Effective electron masses for a set of crystals that contain selenium

This table lists the effective electron masses of 13 crystals that contain selenium, which I calculated with GLLB-SC in GPAW 26.7.0. The structures used here had already been relaxed with PBEsol. The mean atomic mass follows from the chemical formula alone, so it is not a computed result.

```
crystal,structure,electron mass (mₑ),mean atomic mass (u)
ZnHgSeS,P3m1,0.082,94
MgZnTeSe,R3m,0.147,74
MgCd3Te2Se2,P3m1,0.153,97
Zn3CdSeS3,Cm,0.178,60
Ca2Zn2SeS3,P3m1,0.223,48
Mg3CdSeS3,P3m1,0.277,45
Pb2SeS,P-3m1,0.293,131
K2SeBr6,Fm-3m,0.369,71
Sn4Se3S5,Cm,0.385,73
Li2Se,antifluorite,0.391,31
BaSe,rock salt,0.422,108
Ba3SeS2,P-6m2,0.599,93
Sr2SeSO2,Cc,0.729,53
```

Knowing the effective electron mass of a crystal in this table tells little about its mean atomic mass. With effective electron mass values of 0.385 mₑ and 0.391 mₑ, Sn4Se3S5 and Li2Se are almost alike in this respect. Their mean atomic mass values, 73 u and 31 u, are not. I split the table into the 4 crystals that contain zinc and the others. The mean effective electron mass is 0.158 mₑ for the first group and 0.402 mₑ for the second.